# A table of density of states near the Fermi level, density and mean nearest-neighbour distance for crystals of four elements

Using r2SCAN+rVV10 in VASP 6.6.1, we calculated the density of states near the Fermi level, density and mean nearest-neighbour distance of 8 crystals of four elements, and the results are listed below. The mean atomic mass is not a calculated result. It follows directly from the formula.

| crystal | mean atomic mass (u) | DOS within 0.2 eV of the Fermi level (states/eV per atom) | density (g/cm³) | mean nearest-neighbour distance (Å) |
|---|---|---|---|---|
| Ta2W3CN4 (P3m1) | 98.1 | 0.399 | 15.6 | 2.19 |
| TiPtIr2Si4 (Pm) | 92.5 | 0.443 | 10.2 | 2.41 |
| Co2NiPtGe4 (Pm) | 82.8 | 0.260 | 10.0 | 2.36 |
| TaNb3As2N2 (Cm) | 79.7 | 0.158 | 9.3 | 2.36 |
| La2AlGa3Ni2 (Amm2) | 78.9 | 0.614 | 6.6 | 2.63 |
| Hf2TiNiSi4 (Pm) | 72.0 | 0.467 | 7.9 | 2.46 |
| Ti3MoSi3Ge (Pmm2) | 49.6 | 0.494 | 5.6 | 2.56 |
| GeSnCl2O2 (P4mm) | 49.0 | 0.408 | 5.0 | 2.38 |

A larger mean nearest-neighbour distance mostly comes with a higher density of states near the Fermi level in this table, though not in every case. Counterexample: TaNb3As2N2, mean nearest-neighbour distance 2.36 Å, density of states near the Fermi level 0.158 states/eV per atom, against Ta2W3CN4, mean nearest-neighbour distance 2.19 Å, density of states near the Fermi level 0.399 states/eV per atom. The mean nearest-neighbour distance is larger for TaNb3As2N2, the density of states near the Fermi level lower. Not every crystal here is necessarily makeable, and these calculations cannot settle that. Some exist only on paper.